The table below lists the formation energy and density of 10 crystals that contain arsenic, as calculated with PBE in VASP.

\begin{tabular}{lrrr}
\hline
crystal & structure & formation energy (eV/atom) & density (g/cm³) \\
\hline
Bi5As3 & R3m & 0.023 & 8.302 \\
AlGa3Bi2As2 & P3m1 & -0.108 & 5.893 \\
AlGa2BAs4 & Pm & -0.167 & 4.709 \\
AlGaIn2As4 & R3m & -0.301 & 4.892 \\
AlIn3AsP3 & Pm & -0.306 & 4.369 \\
Co2Ni2AsP3 & Pmm2 & -0.395 & 6.571 \\
AlGaAsN & Pmc2\_1 & -0.430 & 4.695 \\
ScRh6AsP3 & P-6 & -0.815 & 8.537 \\
Fe2PbAs2H2O10 & C2/m & -1.175 & 5.115 \\
Lu2Sc2AsP3 & I4/mmm & -1.500 & 6.146 \\
\hline
\end{tabular}

At one end of the range lies ScRh6AsP3, whose density of 8.537 g/cm³ is the highest in the table. At the other end lies AlIn3AsP3, with 4.369 g/cm³. The formation energy and the density appear to vary independently of each other in this set. The table may be divided into the 5 crystals that contain aluminium and the others. The mean density is 4.912 g/cm³ in the first group and 6.934 g/cm³ in the second.